Calculated density, maximum atomic spin moment and minimum optical phonon frequency of crystals of space group Fm-3m

The density, maximum atomic spin moment and minimum optical phonon frequency given here for 6 crystals of space group Fm-3m are calculated values (HSE06, the unnamed code).

| crystal | density (g/cm³) | max. spin moment of an atom (μB) | min. optical phonon at Γ (cm⁻¹) |
|---|---|---|---|
| Ba2TaFeO6 | 7.60 | 4.214 | 123.5 |
| Ba2ScRuO6 | 6.43 | 1.817 | 119.8 |
| HfVF6 | 4.20 | 2.455 | 28.8 |
| Sr2ScRuO6 | 5.49 | 1.826 | −124.9 |
| Ca2ScRuO6 | 4.39 | 1.822 | −219.3 |
| KBaTi2O6 | 4.96 | 0.202 | −400.4 |

For most pairs of crystals in the table, the one with the higher minimum optical phonon frequency also has the larger maximum atomic spin moment. An exception is Ba2ScRuO6: its minimum optical phonon frequency is higher than that of Sr2ScRuO6 (119.8 cm⁻¹ against −124.9 cm⁻¹), yet its maximum atomic spin moment is smaller (1.817 μB against 1.826 μB). With 123.5 cm⁻¹, the minimum optical phonon frequency of Ba2TaFeO6 is the highest in the set. With −400.4 cm⁻¹, that of KBaTi2O6 is the lowest. Along Ca2ScRuO6 −219.3 cm⁻¹, Sr2ScRuO6 −124.9 cm⁻¹, Ba2ScRuO6 119.8 cm⁻¹, where only one element changes, going down its group, the minimum optical phonon frequency increases monotonically. By convention, imaginary frequencies are given here as negative numbers. Where one occurs, the structure is not stable in the form considered.